**Table of ionisation energy, electron affinity and band gap for films that contain fluorine**

The table lists the ionisation energy, electron affinity and band gap of 15 films that contain fluorine, as calculated with LDA in VASP. Prior to these calculations, the structures were relaxed with PBEsol.

```json
[
  {"crystal": "NaAsF6(001)", "crystal structure": "Fm-3m", "film": "8.1 Å", "ionisation energy (eV)": 10.169, "electron affinity (eV)": 5.048, "band gap (eV)": 5.12},
  {"crystal": "CaF2(001)", "crystal structure": "Pnma", "film": "3.5 Å", "ionisation energy (eV)": 9.405, "electron affinity (eV)": 1.996, "band gap (eV)": 7.41},
  {"crystal": "CdPbF4(001)", "crystal structure": "–", "film": "8 Å, Cd at the surface", "ionisation energy (eV)": 7.591, "electron affinity (eV)": 4.062, "band gap (eV)": 3.53},
  {"crystal": "SrCdF4(11-20)", "crystal structure": "R-3m", "film": "4.0 Å", "ionisation energy (eV)": 7.454, "electron affinity (eV)": 3.099, "band gap (eV)": 4.35},
  {"crystal": "SrCa2F6(100)", "crystal structure": "I4/mmm", "film": "7.8 Å", "ionisation energy (eV)": 7.070, "electron affinity (eV)": 1.304, "band gap (eV)": 5.77},
  {"crystal": "PbClF(100)", "crystal structure": "P4/nmm", "film": "8.1 Å", "ionisation energy (eV)": 6.952, "electron affinity (eV)": 3.264, "band gap (eV)": 3.69},
  {"crystal": "PbF2(010)", "crystal structure": "Pnma", "film": "7.7 Å", "ionisation energy (eV)": 6.918, "electron affinity (eV)": 2.654, "band gap (eV)": 4.26},
  {"crystal": "SnPbF4(001)", "crystal structure": "–", "film": "8 Å, Sn at the surface", "ionisation energy (eV)": 6.627, "electron affinity (eV)": 2.915, "band gap (eV)": 3.71},
  {"crystal": "SrPbF4(001)", "crystal structure": "–", "film": "8 Å, Sr at the surface", "ionisation energy (eV)": 6.605, "electron affinity (eV)": 2.229, "band gap (eV)": 4.38},
  {"crystal": "SnF2(001)", "crystal structure": "P4_12_12", "film": "10.2 Å", "ionisation energy (eV)": 5.724, "electron affinity (eV)": 2.918, "band gap (eV)": 2.81},
  {"crystal": "BaIF(100)", "crystal structure": "P4/nmm", "film": "13.8 Å", "ionisation energy (eV)": 5.375, "electron affinity (eV)": 1.701, "band gap (eV)": 3.67},
  {"crystal": "CsF(110)", "crystal structure": "rock salt", "film": "6.3 Å", "ionisation energy (eV)": 5.324, "electron affinity (eV)": 1.246, "band gap (eV)": 4.08},
  {"crystal": "LaTeF(100)", "crystal structure": "P4/nmm", "film": "10.6 Å", "ionisation energy (eV)": 4.518, "electron affinity (eV)": 3.367, "band gap (eV)": 1.15},
  {"crystal": "Sr2Ca2H7F(010)", "crystal structure": "–", "film": "14 Å, F at the surface", "ionisation energy (eV)": 4.018, "electron affinity (eV)": 1.333, "band gap (eV)": 2.69},
  {"crystal": "BaCdAsF(100)", "crystal structure": "P4/nmm", "film": "13.1 Å", "ionisation energy (eV)": 3.770, "electron affinity (eV)": 2.873, "band gap (eV)": 0.90}
]
```

- The largest band gap in the table is found for CaF2(001) (7.41 eV), the smallest for BaCdAsF(100) (0.90 eV).
- Crystals with a larger band gap tend to have a higher ionisation energy as well.
- One departure is seen for SrPbF4(001), whose band gap of 4.38 eV is larger than the 3.53 eV of CdPbF4(001), while its ionisation energy of 6.605 eV is lower than the 7.591 eV of CdPbF4(001).